We calculated the minimum direct gaps of 12 crystals that contain aluminium with PBE+D3(BJ), using VASP, and list them in the table. The crystal structures had been relaxed beforehand with a different method, PBE. Unlike the other columns, the mean atomic mass is not calculated but taken from the chemical formula.

```
crystal      structure  mean atomic mass (u)  minimum direct gap (eV)
AlCl3             P321                 33.33                    2.671
LaLuAl2O6        I-42m                 46.38                    3.867
AlCuTe2          I-42d                 86.43                    1.025
Al2AsP             R3m                 39.96                    2.098
Al2InP3         Cmc2_1                 43.62                    1.879
Al3Ga2As3P2       Imm2                 50.71                    1.373
Ga3AlAs4          Amm2                 66.98                    0.391
AlGaIn2P4         P3m1                 56.28                    0.670
AlPO4           P3_221                 20.33                    5.668
Al4InAs2P3          Cm                 46.55                    1.440
AlBiO3             R3c                 56.79                    3.034
Al2Ga2As3P         R3m                 56.14                    0.979
```

Crystals with a higher mean atomic mass tend to have a smaller minimum direct gap. Not every pair fits, however. Compared with Al4InAs2P3, AlBiO3 has the higher mean atomic mass, 56.79 u against 46.55 u, and still its minimum direct gap of 3.034 eV is larger than the 1.440 eV of Al4InAs2P3. LaLuAl2O6 and Al4InAs2P3 have nearly the same mean atomic mass, 46.38 u and 46.55 u, but clearly different minimum direct gaps, 3.867 eV and 1.440 eV. Among these crystals, Ga3AlAs4 has the smallest minimum direct gap, 0.391 eV, and AlPO4 the largest, 5.668 eV. The mean minimum direct gap is 4.190 eV for the 3 crystals that contain oxygen and 1.392 eV for those that do not.